We report the density and formation energy of 9 crystals of space group P-4m2 that contain nitrogen. The values were obtained from PBEsol calculations in VASP 6.6.1. Unlike the other columns, the mean atomic mass was not calculated but taken from the formula.

```
crystal      mean atomic mass (u)  density (g/cm³)  formation energy (eV/atom)
CsNaSnN2                       61            4.674                        0.27
Ca3Zr3In2N2                    65            5.496                       −0.83
Ga2PN                          46            4.981                       −0.28
Al2PN                          25            2.783                       −0.76
B2PN                           17            3.212                       −0.38
AlIn5N6                        57            6.515                       −0.23
In2AsN                         80            6.255                        0.09
Pt2BrN                        121           12.420                        0.41
In2PN                          69            5.694                        0.03
```

Across the table, the formation energy spans from −0.83 eV/atom for Ca3Zr3In2N2 up to 0.41 eV/atom for Pt2BrN. There is a tendency for the formation energy to be higher where the mean atomic mass is higher. The tendency does not hold for Ca3Zr3In2N2 and Ga2PN. Although Ca3Zr3In2N2 has a higher mean atomic mass, 65 u compared with 46 u, its formation energy of −0.83 eV/atom is lower than the −0.28 eV/atom of Ga2PN.